Below, 12 crystals that contain thallium are listed together with their density of states near the Fermi level and volume per atom, which were obtained from rev-vdW-DF2 calculations in CP2K 2026.2.

```
crystal	structure	DOS within 0.2 eV of the Fermi level (states/eV per atom)	volume per atom (Å³)
K2TlWF6	Fm-3m	1.55	20.5
Rb2TlWF6	Fm-3m	1.59	20.6
Na2TlWF6	Fm-3m	1.46	20.7
Lu3TlC	Pm-3m	0.11	21.3
Lu2TlAg	Heusler	0.72	23.9
TaTlSe4	P-6m2	0.84	24.5
La3TlC	Pm-3m	0.66	28.8
Rb2GaTlCl6	P4/mmm	0.19	30.7
Rb2AlTlCl6	P4/mmm	0.11	31.5
K2ScTlCl6	P4/mmm	0.16	32.6
Rb2ScTlCl6	P4/mmm	0.17	32.7
Cs2ScTlCl6	P4/mmm	0.18	33.2
```

The smallest volume per atom was calculated for K2TlWF6 and the largest for Cs2ScTlCl6, with values of 20.5 Å³ and 33.2 Å³ respectively. Crystals with a higher density of states near the Fermi level tend to have a smaller volume per atom. An exception is found in Rb2GaTlCl6 and Lu3TlC: the density of states near the Fermi level of Rb2GaTlCl6 is higher (0.19 states/eV per atom against 0.11 states/eV per atom), yet its volume per atom is larger (30.7 Å³ against 21.3 Å³). The volume per atom is seen to rise at every step of the series K2ScTlCl6 32.6 Å³, Rb2ScTlCl6 32.7 Å³, Cs2ScTlCl6 33.2 Å³, in which a single element is replaced by the next one down its group. It is not shown by calculations of this kind whether all of these crystals can be made, and some of them exist only on paper.